For 18 crystals of space group R3m that contain selenium, we calculated volumes per atom with PBE as implemented in VASP 6.6.1, and the results are collected below. The mean atomic mass in the table is not a calculated result: it follows directly from the chemical formula.

| crystal | mean atomic mass (u) | volume per atom (Å³) |
|---|---|---|
| TlSe2 | 120.77 | 26.31 |
| SbSe | 100.37 | 25.68 |
| CdTeSe3 | 95.38 | 28.85 |
| PrYSe3 | 93.35 | 35.35 |
| ScInTeSe | 91.59 | 28.60 |
| SbSe3 | 89.67 | 24.88 |
| SbSeBr3 | 88.09 | 62.41 |
| GaInSe | 87.84 | 26.40 |
| La2BeSe4 | 86.10 | 45.07 |
| ZnCdSe2 | 83.93 | 26.70 |
| ZnCd2Se2S | 80.03 | 26.54 |
| GeSe5 | 77.91 | 25.80 |
| GaAsSe3 | 76.31 | 23.23 |
| GeSe | 75.80 | 23.57 |
| Ge2Se | 74.74 | 21.37 |
| Be3Te2Se | 60.20 | 23.07 |
| Be2Se3 | 50.99 | 18.27 |
| Be4TeSe3 | 50.07 | 18.75 |

At one end of the volume per atom range we find SbSeBr3 with 62.41 Å³, and at the other end Be2Se3 with 18.27 Å³. As a rule, crystals with a higher mean atomic mass here also have a larger volume per atom, though not every pair follows it. The tendency does not hold for TlSe2 compared with La2BeSe4. Although the mean atomic mass of TlSe2 is higher, at 120.77 u against 86.10 u, its volume per atom of 26.31 Å³ is smaller than the 45.07 Å³ of La2BeSe4. SbSeBr3 and GaInSe have nearly the same mean atomic mass (88.09 u and 87.84 u), but clearly different volumes per atom: 62.41 Å³ against 26.40 Å³. A mean volume per atom of 37.66 Å³ holds for the 3 crystals that contain antimony, while the rest average 26.53 Å³.